Computed minimum optical phonon frequency and Young's modulus for crystals that contain hydrogen

Using PET-OMat-S as implemented in UPET 0.3.1, we computed the minimum optical phonon frequency and Young's modulus of 9 crystals that contain hydrogen. The table below summarizes these values.

| crystal | structure | min. optical phonon at Γ (cm⁻¹) | Young's modulus (GPa) |
|---|---|---|---|
| CaPbH4 | Pmn2_1 | 26 | 50.53 |
| NaVH3O | P-1 | −153 | 65.35 |
| NaTaH3O | P-1 | −332 | 68.37 |
| BaTiTe2H2 | Pmm2 | 63 | 79.82 |
| LaLuH6 | R-3m | 23 | 85.57 |
| BaTiH2Se2 | Pmm2 | 79 | 98.22 |
| TaVH | Cm | 172 | 117.29 |
| TiCrH | Amm2 | 224 | 191.26 |
| VAlHN2 | P-6m2 | 135 | 202.18 |

The highest Young's modulus in the table belongs to VAlHN2 (202.18 GPa), and the lowest belongs to CaPbH4 (50.53 GPa). In general, the minimum optical phonon frequency is higher where the Young's modulus is higher, although the trend is not strict. The trend does not hold for NaTaH3O and CaPbH4. Although the Young's modulus of NaTaH3O, 68.37 GPa, is higher than that of CaPbH4, 50.53 GPa, its minimum optical phonon frequency is lower, at −332 cm⁻¹ against 26 cm⁻¹. The phonon frequencies are tabulated with imaginary modes given as negative numbers, so any negative value signals that the structure is unstable as it stands.